## Numerical experiment: mean nearest-neighbour distance and lattice parameter c of crystals of space group Pmmm that contain boron

In this experiment 6 crystals of space group Pmmm that contain boron were calculated with PET-MAD-S 1.6 in UPET, and their mean nearest-neighbour distance and lattice parameter c are set out below. The mean atomic mass is fixed by the composition and is not an outcome of the calculations.

```
crystal  mean atomic mass (u)  mean nearest-neighbour distance (Å)  c (Å)
NbAlB4                   27.2                                1.962  5.325
YInB2N4                  35.2                                2.181  6.171
WMoB8                    36.6                                1.871  5.732
GaCdB4                   37.6                                2.046  5.331
CdGeB4                   38.0                                2.064  5.314
VWB4                     46.3                                1.925  5.245
```

Sorting the table by mean atomic mass shows the lattice parameter c decreasing for the most part. An exception is WMoB8: its mean atomic mass is higher than that of NbAlB4 (36.6 u against 27.2 u), yet its lattice parameter c is larger (5.732 Å against 5.325 Å). The lattice parameter c ranges from 5.245 Å for VWB4 to 6.171 Å for YInB2N4.